Calculated effective electron mass, band gap and effective hole mass of crystals of two elements

For this report, the effective electron mass, band gap and effective hole mass of 10 crystals of two elements were calculated with LDA using GPAW 26.7.0, and the results are collected in the following table. The crystal structures used here had already been relaxed with PBE+D3(BJ) before these calculations were carried out. While the other values come from the calculations, the mean atomic mass is fixed by the formula of each crystal.

```
crystal	structure	electron mass (mₑ)	mean atomic mass (u)	band gap (eV)	hole mass (mₑ)
MoSe2	R3m	0.55	85	0.68	0.888
As2S3	P-1	0.60	49	1.40	1.171
GaS	P6_3/mmc	0.59	51	1.41	0.360
BiI3	P-31m	0.33	147	2.01	1.252
BiBr3	P-31m	0.46	112	2.41	1.213
SiS2	P2_1/c	0.54	31	2.72	1.319
CdCl2	Ibam	0.48	61	2.79	1.095
MgI2	CdI2 type	0.22	93	3.47	0.777
BeBr2	Ibam	0.29	56	4.95	2.631
BeCl2	Ibam	0.37	27	6.18	3.080
```

The two ends of the range of effective electron mass are As2S3, with the largest effective electron mass of 0.60 mₑ, and MgI2, with the smallest effective electron mass of 0.22 mₑ. The effective electron mass and the band gap appear to be inversely linked, since a larger effective electron mass generally comes with a smaller band gap in this set. One exception can be seen when comparing CdCl2 with BiI3. Although CdCl2 has the larger effective electron mass (0.48 mₑ against 0.33 mₑ), its band gap of 2.79 eV is larger than that of BiI3, which is 2.01 eV. The 3 crystals that contain sulfur have a mean effective electron mass of 0.58 mₑ, compared with 0.39 mₑ for the rest.